Results for crystals of space group P312: band gap and lattice parameter a

Calculations with rev-vdW-DF2 in VASP gave the band gap and lattice parameter a of the 6 crystals of space group P312 shown below.

```
crystal,band gap (eV),a (Å)
SnPbBr6,1.15,7.1489
ZrPbBr6,2.55,7.1446
GePbBr6,0.76,7.0649
TiPbBr6,1.39,7.0168
FeCl3,0.20,6.0345
TaNbAl10,0.00,5.0017
```

At the two ends of the range in band gap stand ZrPbBr6, with 2.55 eV, and TaNbAl10, with 0.00 eV. Crystals with a larger lattice parameter a tend to have a larger band gap as well. SnPbBr6 and ZrPbBr6 depart from this. SnPbBr6 has the larger lattice parameter a (7.1489 Å against 7.1446 Å), yet its band gap is smaller (1.15 eV against 2.55 eV). SnPbBr6 and ZrPbBr6 have nearly the same lattice parameter a, 7.1489 Å and 7.1446 Å, but clearly different band gaps, 1.15 eV and 2.55 eV.